**Films that contain indium and their density of states near the Fermi level and work function**

We calculated the density of states near the Fermi level and work function of 8 films that contain indium with rev-vdW-DF2 in CP2K. The results are collected in the table below. Before these calculations, the structures had been relaxed with PBEsol, which is a different method.

```
crystal         crystal structure                     film  DOS within 0.2 eV of the Fermi level (states/eV per atom)  work function (eV)
Ca2In(010)                   Pnma                    8.0 Å                                                        1.0                 3.3
Hf2ZnIn4(100)                   –  10 Å, Zn at the surface                                                        0.8                 4.1
InAu3BiSb(001)             P2_1/m                    8.8 Å                                                        0.4                 4.6
Hf2In5(100)                     –  10 Å, In at the surface                                                        0.8                 4.0
LaInPb2(111)                    –   8 Å, Pb at the surface                                                        0.5                 3.8
GaIn3Te4(010)                 P-1                    7.0 Å                                                        0.4                 4.5
LaIn3(111)                      –   8 Å, In at the surface                                                        0.9                 3.7
Hf2In4Tl(100)                   –  10 Å, Tl at the surface                                                        0.8                 4.0
```

InAu3BiSb(001) has the largest work function, 4.6 eV. Ca2In(010) has the smallest, 3.3 eV. As a rule of thumb for this table, the larger the work function, the lower the density of states near the Fermi level. Not every pair of crystals follows it. Compare Hf2ZnIn4(100) and LaInPb2(111). Hf2ZnIn4(100) has the larger work function, 4.1 eV against 3.8 eV. Its density of states near the Fermi level, however, is higher: 0.8 states/eV per atom against 0.5 states/eV per atom.